## Computed values of density of states near the Fermi level and work function: films that contain nickel

Calculations with PBE in CP2K gave the density of states near the Fermi level and work function shown here for 7 films that contain nickel. Structures: relaxed with PBEsol prior to the calculations reported here.

```
crystal,crystal structure,film,DOS within 0.2 eV of the Fermi level (states/eV per atom),work function (eV)
CoNiSi4(101),P4/mmm,9.2 Å,0.2,5.09
Ni2CuRu2(001),C2/m,16.1 Å,1.4,5.05
Al4Ni3(110),C2/m,3.6 Å,0.6,4.42
NiBi(10-10),NiAs type,7.1 Å,0.9,4.27
HfCoNiSi2(100),I-4m2,5.5 Å,1.0,4.59
Ni3Sn2Sb2(001),C2/m,10.2 Å,0.5,4.42
Ni2B(101),I4/mcm,4.8 Å,0.5,4.97
```

The highest density of states near the Fermi level in the table belongs to Ni2CuRu2(001) (1.4 states/eV per atom), the lowest density of states near the Fermi level to CoNiSi4(101) (0.2 states/eV per atom). The data give no consistent trend of density of states near the Fermi level with work function.